Surface energy and mean nearest-neighbour distance computed for a set of films with (101) faces

The surface energy and mean nearest-neighbour distance of 10 films with (101) faces were computed at the PET-MAD-S 1.6 level with UPET. The table below collects the results.

| crystal | crystal structure | film | surface energy (J/m²) | mean nearest-neighbour distance (Å) |
|---|---|---|---|---|
| PdPb2(101) | I4/mcm | 4.5 Å | 0.55 | 2.7720 |
| In2Ag(101) | I4/mcm | 13.4 Å | 0.56 | 2.8748 |
| CuO(101) | P4_2/mmc | 5.0 Å | 0.67 | 1.8276 |
| BaCu2As2(101) | I4/mmm | 11.8 Å | 0.72 | 2.5739 |
| MgF2(101) | rutile | 5.2 Å | 0.86 | 1.9206 |
| Th2Cu(101) | I4/mcm | 4.4 Å | 1.27 | 2.8856 |
| Al3Cu2(101) | I4/mmm | 8.2 Å | 1.35 | 2.5210 |
| PdPt(101) | P4/mmm | 4.6 Å | 1.70 | 2.6904 |
| Nb8Au(101) | I4/mmm | 12.7 Å | 2.37 | 2.7402 |
| Mn2B(101) | I4/mcm | 4.8 Å | 3.87 | 2.0586 |

In these results, surface energy and mean nearest-neighbour distance did not appear to be related in any clear way. At 2.8856 Å, Th2Cu(101) showed the largest mean nearest-neighbour distance of the table. CuO(101) showed the smallest mean nearest-neighbour distance, at 1.8276 Å.